For 10 crystals that contain silicon, we calculated the volume per atom and density with PET-OMat-S+D3(BJ), using UPET. The results are given below. Unlike the other columns, the mean atomic mass is derived from the formula rather than calculated.

| crystal | structure | mean atomic mass (u) | volume per atom (Å³) | density (g/cm³) |
|---|---|---|---|---|
| FeSi | P2_13 | 42 | 10.7 | 6.5 |
| SiO2 | Pccn | 20 | 13.8 | 2.4 |
| SiO2 | CdI2 type | 20 | 9.3 | 3.6 |
| CuSiO3 | Pmma | 28 | 11.6 | 4.0 |
| SiPbC2 | P3m1 | 65 | 14.1 | 7.6 |
| CdCu2SiTe4 | Aem2 | 97 | 27.4 | 5.9 |
| ZrSiO4 | Amm2 | 31 | 22.7 | 2.2 |
| SiC3 | P-6m2 | 16 | 11.7 | 2.3 |
| SiSn3C4 | P-43m | 54 | 14.4 | 6.2 |
| Si2TeS3 | Cm | 47 | 26.8 | 2.9 |

CdCu2SiTe4 has the largest volume per atom in the table, and SiO2 (CdI2 type) has the smallest volume per atom. Crystals with a larger volume per atom tend to have a higher mean atomic mass as well. The trend does not hold for SiO2 (Pccn) and FeSi. Although the volume per atom of SiO2 (Pccn) is larger (13.8 Å³ compared with 10.7 Å³), its mean atomic mass is lower, at 20 u against 42 u.